For 7 crystals that contain niobium, the Poisson's ratio, bulk modulus and transverse speed of sound were calculated with SevenNet-l3i5, using SevenNet, and the results are collected in the following table.

```
crystal,Poisson's ratio,bulk modulus (GPa),transverse speed of sound (km/s)
NbCu3SeS3 (R3m),0.2944,35.2,1.95
TaNbS8 (P422),0.2743,54.9,2.52
Li2TaNbO6 (R3),0.2844,108.8,3.08
Ti2NbVGe8 (C222),0.2839,115.2,2.86
Sr2NbAlO6 (Fm-3m),0.2668,167.2,4.17
TaNbAsP (Cm),0.2945,182.4,3.07
NbP (I4_1md),0.2782,193.1,3.97
```

At the extremes of the table are NbP, whose bulk modulus of 193.1 GPa is the highest bulk modulus listed, and NbCu3SeS3, whose bulk modulus of 35.2 GPa is the lowest bulk modulus. Crystals with a higher transverse speed of sound tend, on the whole, to have a higher bulk modulus as well. One departure concerns Li2TaNbO6 and Ti2NbVGe8. With a transverse speed of sound of 3.08 km/s, Li2TaNbO6 exceeds Ti2NbVGe8 (2.86 km/s), while its bulk modulus, at 108.8 GPa, is lower than that of Ti2NbVGe8, at 115.2 GPa. For Li2TaNbO6 and TaNbAsP the transverse speed of sound is practically the same (3.08 km/s and 3.07 km/s), whereas the bulk modulus is not (108.8 GPa and 182.4 GPa).

A calculation of this type says nothing about whether a given crystal can be made, and some of those listed here exist only on paper.